This table gives the density and volume per atom for 15 crystals of two elements. The values come from calculations with PBEsol, done in GPAW 26.7.0. Unlike the other columns, the mean atomic mass comes from the formula alone.

```json
[
  {"crystal": "CuAu (P4/mmm)", "density (g/cm³)": 15.04, "volume per atom (Å³)": 14.38, "mean atomic mass (u)": 130.3},
  {"crystal": "TiAu (WC type)", "density (g/cm³)": 12.21, "volume per atom (Å³)": 16.65, "mean atomic mass (u)": 122.4},
  {"crystal": "AlCo3 (Cu3Au type)", "density (g/cm³)": 7.68, "volume per atom (Å³)": 11.01, "mean atomic mass (u)": 50.9},
  {"crystal": "Mn3Si (Fm-3m)", "density (g/cm³)": 7.36, "volume per atom (Å³)": 10.88, "mean atomic mass (u)": 48.2},
  {"crystal": "SnSb (rock salt)", "density (g/cm³)": 7.14, "volume per atom (Å³)": 27.95, "mean atomic mass (u)": 120.2},
  {"crystal": "ZrB2 (P6/mmm)", "density (g/cm³)": 6.33, "volume per atom (Å³)": 9.86, "mean atomic mass (u)": 37.6},
  {"crystal": "Ti3Sn (Cu3Au type)", "density (g/cm³)": 6.29, "volume per atom (Å³)": 17.32, "mean atomic mass (u)": 65.6},
  {"crystal": "CdS (rock salt)", "density (g/cm³)": 6.12, "volume per atom (Å³)": 19.61, "mean atomic mass (u)": 72.2},
  {"crystal": "CuO (P4_2/mmc)", "density (g/cm³)": 6.11, "volume per atom (Å³)": 10.81, "mean atomic mass (u)": 39.8},
  {"crystal": "CuI (zinc blende)", "density (g/cm³)": 5.93, "volume per atom (Å³)": 26.65, "mean atomic mass (u)": 95.2},
  {"crystal": "SnSe2 (CdI2 type)", "density (g/cm³)": 5.86, "volume per atom (Å³)": 26.13, "mean atomic mass (u)": 92.2},
  {"crystal": "CdSe (wurtzite)", "density (g/cm³)": 5.67, "volume per atom (Å³)": 28.01, "mean atomic mass (u)": 95.7},
  {"crystal": "CrN (zinc blende)", "density (g/cm³)": 5.28, "volume per atom (Å³)": 10.38, "mean atomic mass (u)": 33.0},
  {"crystal": "Ti2O (CdI2 type)", "density (g/cm³)": 5.18, "volume per atom (Å³)": 11.93, "mean atomic mass (u)": 37.2},
  {"crystal": "MgO2 (R-3m)", "density (g/cm³)": 3.10, "volume per atom (Å³)": 10.05, "mean atomic mass (u)": 18.8}
]
```

In most cases, a larger volume per atom goes with a higher mean atomic mass. CuI does not fit the pattern when set beside CuAu. Its volume per atom is larger (26.65 Å³ against 14.38 Å³). Its mean atomic mass is lower (95.2 u against 130.3 u). Of all crystals in the table, CdSe has the largest volume per atom, at 28.01 Å³. The smallest volume per atom belongs to ZrB2, at 9.86 Å³. If only the 3 crystals that contain tin are counted, the mean volume per atom is 23.80 Å³. The other crystals give a mean of 15.02 Å³.